Computed formation energy and density of crystals of two elements

The table lists 6 crystals of two elements together with their formation energy and density, calculated with r2SCAN in VASP 6.6.1.

```json
[
  {"crystal": "Sn7C", "structure": "P3m1", "formation energy (eV/atom)": 0.4915, "density (g/cm³)": 5.76},
  {"crystal": "PdPt", "structure": "Fd-3m", "formation energy (eV/atom)": -0.0347, "density (g/cm³)": 16.57},
  {"crystal": "Bi4Se3", "structure": "R-3m", "formation energy (eV/atom)": -0.2964, "density (g/cm³)": 8.03},
  {"crystal": "Hf3Sb2", "structure": "R-3m", "formation energy (eV/atom)": -0.3849, "density (g/cm³)": 10.78},
  {"crystal": "Al6O", "structure": "R-3m", "formation energy (eV/atom)": -0.5188, "density (g/cm³)": 1.97},
  {"crystal": "TaN", "structure": "rock salt", "formation energy (eV/atom)": -0.9706, "density (g/cm³)": 15.16}
]
```

The highest formation energy in the table belongs to Sn7C, with 0.4915 eV/atom, and the lowest to TaN, with -0.9706 eV/atom. Within this table, the density and the formation energy show no clear relation.